**Point defects in crystals that contain germanium and their change in volume per atom, distance to the site's neighbours and density of states near the Fermi level**

Below you'll find 14 point defects in crystals that contain germanium with their change in volume per atom, distance to the site's neighbours and density of states near the Fermi level. These are calculated values. The method was PBEsol, run in VASP.

\begin{tabular}{lrrrrr}
\hline
crystal & crystal structure & defect & change in volume (\%) & mean distance to neighbours (Å) & DOS within 0.4 eV of the Fermi level (states/eV per atom) \\
\hline
Ni2Ge & P6\_3/mmc & Pd-doped, cell of 36 atoms & 1.436 & 2.5909 & 0.57 \\
CaAgGe & P-62m & 11.1\% In & 1.163 & 3.1188 & 0.47 \\
GeSb2Te4 & R-3m & Bi-doped, cell of 28 atoms & 0.788 & 3.1370 & 0.43 \\
Si5Ge4Sn & R3m & 25\% Sb & 5.274 & 2.6172 & 0.35 \\
CoNiSi2Ge2 & R3m & Al-doped, cell of 24 atoms & 4.773 & 2.5358 & 0.34 \\
TaWSi3Ge & Amm2 & Zn-doped, cell of 36 atoms & 0.438 & 2.6902 & 0.29 \\
Si3Ge2SnC2 & Pmm2 & P-doped, cell of 32 atoms & 4.118 & 2.2967 & 0.28 \\
MgGePb2N4 & I-4 & Ag-doped, cell of 32 atoms & 0.843 & 2.2374 & 0.27 \\
PdPtSiGe & Pm & 12.5\% Ga & -0.287 & 2.6623 & 0.27 \\
Si5Ge2SnC2 & R3m & 16.7\% B & 1.201 & 2.1316 & 0.20 \\
SiGe2C & Cm & 12.5\% Ga & -1.010 & 2.2304 & 0.15 \\
Si5GeSn2 & R3m & P-doped, cell of 32 atoms & -0.354 & 2.4166 & 0.14 \\
BeGeAsP & R3m & 14.3\% S & -0.581 & 2.2023 & 0.12 \\
Si5GeC4 & Imm2 & 12.5\% B & 2.069 & 1.9677 & 0.05 \\
\hline
\end{tabular}

Crystals with a larger distance to the site's neighbours mostly have a higher density of states near the Fermi level as well. It is a tendency, not a strict rule. Zn-doped TaWSi3Ge is one case that doesn't fit. Its distance to the site's neighbours of 2.6902 Å is larger than the 2.5909 Å of Pd-doped Ni2Ge. Its density of states near the Fermi level of 0.29 states/eV per atom is lower than the 0.57 states/eV per atom of Pd-doped Ni2Ge.